Listed below are 15 crystals that contain copper together with their Debye temperature, minimum optical phonon frequency and shear modulus, as calculated with MACE-MPA-0 in MACE. It should be kept in mind that the mean atomic mass follows from the formula alone and is not a computed result.

```
crystal	mean atomic mass (u)	elastic Debye temperature (K)	min. optical phonon at Γ (cm⁻¹)	shear modulus (GPa)
CoCu (P4/nmm)	61	402.5	123.58	66
CuPt8 (I4/mmm)	180	242.7	77.63	63
CuRh (Pmma)	83	342.6	98.04	62
Cu3AgRh2 (Pm)	84	325.9	70.42	55
Al2CuPt (P2_1)	78	332.2	84.69	53
Ti7CoCu8 (Pmm2)	56	376.5	79.06	49
Cu2AgPt (P2)	108	261.3	47.84	45
Al3CoCu3 (Imm2)	47	381.0	87.14	44
NbCoCuAg (Pmmm)	81	280.6	-57.47	38
Mg3Zn2CuO6 (Cm)	30	435.1	79.03	37
Al4CuAu (Cccm)	61	293.5	55.14	31
Sr4CoCuN4 (C2/m)	53	311.8	90.80	29
CuPSe (Pnma)	58	238.7	34.77	18
Cu3BiS4 (P-43m)	66	184.5	53.47	12
In4Cu (Ccce)	105	127.3	31.28	9
```

As a rule, crystals with a higher Debye temperature also tend to have a higher minimum optical phonon frequency, though the tendency is not strict. Compare NbCoCuAg with Cu3BiS4. Although NbCoCuAg has the higher Debye temperature (280.6 K versus 184.5 K), its minimum optical phonon frequency of −57.47 cm⁻¹ is lower than that of Cu3BiS4, which is 53.47 cm⁻¹. Of the crystals in the table, Mg3Zn2CuO6 has the highest Debye temperature, at 435.1 K, and In4Cu the lowest, at 127.3 K.

In phonon tables of this kind, a negative frequency should be read as an imaginary one, which tells us that the structure is not stable in this form.